This table lists the maximum shift of a host atom, density of states near the Fermi level, defect formation energy and outward shift of the neighbours of 9 point defects in crystals that contain magnesium. All values were calculated with r2SCAN in the unnamed code.

| crystal | crystal structure | defect | max. shift of a host atom (Å) | DOS within 0.4 eV of the Fermi level (states/eV per atom) | defect formation energy (eV) | mean outward shift of neighbours (Å) |
|---|---|---|---|---|---|---|
| Mg2BiO4 | spinel | O vacancy, cell of 27 atoms | 0.24 | 0.20 | 1.22 | 0.123 |
| Mg4Ag3Au | Im-3m | Mg-on-Ag antisite, cell of 64 atoms | 0.15 | 0.27 | 0.42 | 0.084 |
| Ba4Mg2In2Si3Ge | Fmm2 | In vacancy, cell of 23 atoms | 0.26 | 0.42 | 1.68 | 0.036 |
| Mg6CuSb | Amm2 | Cu vacancy, cell of 31 atoms | 0.12 | 0.33 | 0.28 | 0.011 |
| MgZn2As2P4 | P-42m | As-on-Mg antisite, cell of 36 atoms | 0.27 | 0.27 | 1.84 | -0.001 |
| YMgAg | P-62m | Mg vacancy, cell of 26 atoms | 0.16 | 0.81 | 1.54 | -0.015 |
| MgSc | CsCl type | Mg-on-Sc antisite, cell of 32 atoms | 0.02 | 0.97 | 0.05 | -0.015 |
| LaMgGa | P-62m | La vacancy, cell of 26 atoms | 0.15 | 0.49 | 3.18 | -0.021 |
| CaMg2 | P6_3/mmc | Mg-on-Ca antisite, cell of 36 atoms | 0.08 | 0.59 | 0.24 | -0.034 |

The largest maximum shift of a host atom belongs to the As-on-Mg antisite in MgZn2As2P4 (0.27 Å). The smallest maximum shift of a host atom belongs to the Mg-on-Sc antisite in MgSc (0.02 Å). In most cases a larger maximum shift of a host atom goes with a higher defect formation energy. Compare the O vacancy in Mg2BiO4 with the La vacancy in LaMgGa. The maximum shift of a host atom is 0.24 Å for the O vacancy in Mg2BiO4 and 0.15 Å for the La vacancy in LaMgGa. By the tendency, you would expect the opposite of what we find: the defect formation energy of the O vacancy in Mg2BiO4 is lower, 1.22 eV against 3.18 eV. A note on the defects: they carry no charge, and their energies assume atoms are exchanged with the pure elements.